**Values of formation energy and longitudinal speed of sound for crystals that contain chlorine**

This table lists the formation energy and longitudinal speed of sound of 17 crystals that contain chlorine, calculated with PET-OMAD-S in UPET 0.3.1. The mean atomic mass is taken from the formula rather than from the calculations.

```
crystal	structure	formation energy (eV/atom)	mean atomic mass (u)	longitudinal speed of sound (km/s)
Ca2AsCl	R-3m	-1.6896	47.6	4.70
RbAg3Cl4	Pm-3m	-0.6667	68.9	3.17
Cs4GeSnICl11	Cm	-1.4892	68.9	2.27
Ag3BrCl2	I4/mmm	-0.3981	79.1	3.24
CsSnICl2	P4/mmm	-1.3355	89.9	2.91
Ba4I7Cl	Pm	-2.0330	122.8	2.43
Li4HCl3	Pm-3m	-1.4420	16.9	5.99
Cs2InAgCl6	Fm-3m	-1.4377	70.1	3.40
Cs2InAgBr3Cl3	Cmmm	-1.3098	83.5	2.86
Ag5Br2Cl3	Immm	-0.3968	80.6	3.24
KAg3Cl4	Pm-3m	-0.7443	63.1	3.46
Cu2NCl	C2	0.2762	44.1	4.49
Na4ICl3	Pm-3m	-1.6689	40.7	3.80
CsRb2Cl3	P-3m1	-1.9523	68.4	2.99
K3BrCl2	I4/mmm	-1.9318	44.7	3.51
Ca6SbPCl6	P4/mmm	-1.9783	43.3	5.23
CsPbICl2	P4/mmm	-1.3889	107.6	2.55
```

Among these, Li4HCl3 has the highest longitudinal speed of sound (5.99 km/s) and Cs4GeSnICl11 has the lowest longitudinal speed of sound (2.27 km/s). There is a general tendency here: the longitudinal speed of sound is mostly lower where the mean atomic mass is higher. Not every pair fits. The mean atomic mass of CsSnICl2 is higher than that of Cs4GeSnICl11 (89.9 u against 68.9 u), and still the longitudinal speed of sound of CsSnICl2 is higher (2.91 km/s against 2.27 km/s). The mean longitudinal speed of sound is 2.83 km/s across the 6 crystals that contain caesium, compared with 3.93 km/s across the others.